## Crystals that contain oxygen, with calculated minimum direct gaps

Listed here are 9 crystals that contain oxygen together with their minimum direct gaps. The values were computed with PBEsol+D3(BJ) in Quantum ESPRESSO 7.5. The structures used were those relaxed previously with r2SCAN, a separate method. The column for mean atomic mass is obtained from the formula of each crystal and not from the calculations.

| crystal | minimum direct gap (eV) | mean atomic mass (u) |
|---|---|---|
| SrPbO3 (I4/mcm) | 0.20 | 69 |
| BaSn2PbO6 (Amm2) | 1.67 | 68 |
| SrBi2O6 (P-31m) | 1.55 | 67 |
| In4CO4 (Cmc2_1) | 1.08 | 59 |
| CaPbO3 (I4/mcm) | 0.26 | 59 |
| Ga4CO4 (Cmc2_1) | 2.73 | 39 |
| Mg2ZnCdO4 (R-3m) | 1.78 | 36 |
| CaSO4 (Cmcm) | 6.63 | 23 |
| Al4CO4 (Cmc2_1) | 3.96 | 20 |

The minimum direct gap ranges from 0.20 eV for SrPbO3 to 6.63 eV for CaSO4. In general, the mean atomic mass is lower where the minimum direct gap is larger. One departure from this concerns BaSn2PbO6 and CaPbO3. Although the minimum direct gap of BaSn2PbO6 is larger, at 1.67 eV against 0.26 eV, its mean atomic mass is higher, at 68 u against 59 u. The minimum direct gap drops at each step of the series Al4CO4 3.96 eV, Ga4CO4 2.73 eV, In4CO4 1.08 eV, in which one element descends its group.